## A table of band gap, mean nearest-neighbour distance and effective electron mass for crystals that contain potassium

Let me start with what is in the table: 14 crystals that contain potassium and their band gap, mean nearest-neighbour distance and effective electron mass, each value from a GPAW calculation with r2SCAN.

```
crystal    structure  band gap (eV)  mean nearest-neighbour distance (Å)  electron mass (mₑ)
K2TeBr6        Fm-3m           2.08                                2.947                 0.4
CsKGeH6O6         R3           4.63                                1.275                 0.4
KI         CsCl type           4.05                                3.716                 0.3
KNaBeF4         P6_3           6.95                                1.809                 0.7
KHF2          I4/mcm           8.03                                1.539                 0.6
K2SrC2O6        R-3m           4.50                                1.685                 0.7
K3AuO          Pm-3m           0.72                                2.825                 0.4
K2PH4N            Pm           2.60                                1.616                 0.5
KBaTiNbO6      F-43m           2.03                                2.162                 0.5
KICl2           R-3m           2.35                                2.785                 1.1
K3Sb           Fm-3m           1.37                                3.651                 0.2
K4CdAs2         R-3m           0.99                                2.989                 0.3
RbKCd2F6       Fm-3m           3.81                                2.383                 0.5
K5AgSe3        P-62m           1.45                                2.983                 0.3
```

On the whole, band gap and mean nearest-neighbour distance pull in opposite directions, in the sense that crystals whose band gap is larger mostly have a smaller mean nearest-neighbour distance. Not every pair fits. With 4.05 eV, KI has a larger band gap than K3AuO (0.72 eV), and still its mean nearest-neighbour distance of 3.716 Å is larger than that of K3AuO, 2.825 Å. Split the table into the 3 crystals that contain fluorine and the others, and the mean band gap is 6.26 eV for the first group and 2.43 eV for the second.